How point defects in crystals that contain aluminium compare in outward shift of the neighbours, defect formation energy and maximum shift of a host atom

MACE calculations at the MACE-MPA-0 level supplied the outward shift of the neighbours, defect formation energy and maximum shift of a host atom of the 9 point defects in crystals that contain aluminium collected here.

```json
[
  {"crystal": "TiAlNi2", "crystal structure": "Heusler", "defect": "Al vacancy, cell of 31 atoms", "mean outward shift of neighbours (Å)": -0.041, "defect formation energy (eV)": 3.1, "max. shift of a host atom (Å)": 0.04},
  {"crystal": "AlN", "crystal structure": "zinc blende", "defect": "N vacancy, cell of 53 atoms", "mean outward shift of neighbours (Å)": -0.062, "defect formation energy (eV)": 2.4, "max. shift of a host atom (Å)": 0.06},
  {"crystal": "Al5Cu", "crystal structure": "P-3m1", "defect": "Cu-on-Al antisite (site 3 of 3), cell of 24 atoms", "mean outward shift of neighbours (Å)": -0.022, "defect formation energy (eV)": -0.1, "max. shift of a host atom (Å)": 0.07},
  {"crystal": "Al4NiRhRu2", "crystal structure": "Pmm2", "defect": "Rh vacancy, cell of 31 atoms", "mean outward shift of neighbours (Å)": -0.028, "defect formation energy (eV)": 2.3, "max. shift of a host atom (Å)": 0.08},
  {"crystal": "GaAlP2", "crystal structure": "P-4m2", "defect": "P-on-Al antisite, cell of 32 atoms", "mean outward shift of neighbours (Å)": -0.103, "defect formation energy (eV)": 2.7, "max. shift of a host atom (Å)": 0.10},
  {"crystal": "Al3Ni2Cu", "crystal structure": "P4mm", "defect": "Cu-on-Al antisite (next to 8 Al, 1 Cu and 5 Ni), cell of 24 atoms", "mean outward shift of neighbours (Å)": -0.011, "defect formation energy (eV)": 0.5, "max. shift of a host atom (Å)": 0.13},
  {"crystal": "TiTaAl6", "crystal structure": "Cmmm", "defect": "Ta vacancy, cell of 31 atoms", "mean outward shift of neighbours (Å)": -0.031, "defect formation energy (eV)": 2.2, "max. shift of a host atom (Å)": 0.15},
  {"crystal": "Al2AsP", "crystal structure": "P3m1", "defect": "As vacancy, +1.2% biaxial strain in the (0001) plane, cell of 35 atoms", "mean outward shift of neighbours (Å)": -0.246, "defect formation energy (eV)": 3.5, "max. shift of a host atom (Å)": 0.28},
  {"crystal": "Al4GaCuO8", "crystal structure": "F-43m", "defect": "O vacancy (next to 3 Al and 1 Cu), cell of 27 atoms", "mean outward shift of neighbours (Å)": -0.211, "defect formation energy (eV)": 5.5, "max. shift of a host atom (Å)": 0.78}
]
```

As a rule, though not without exceptions, the outward shift of the neighbours is smaller where the defect formation energy is higher. The rule does not hold for every pair. The Al vacancy in TiAlNi2 has a higher defect formation energy than the N vacancy in AlN (3.1 eV against 2.4 eV), yet a larger outward shift of the neighbours (−0.041 Å against −0.062 Å). No other crystal in the table reaches the defect formation energy of the O vacancy in Al4GaCuO8, 5.5 eV, and none falls below that of the Cu-on-Al antisite in Al5Cu, −0.1 eV.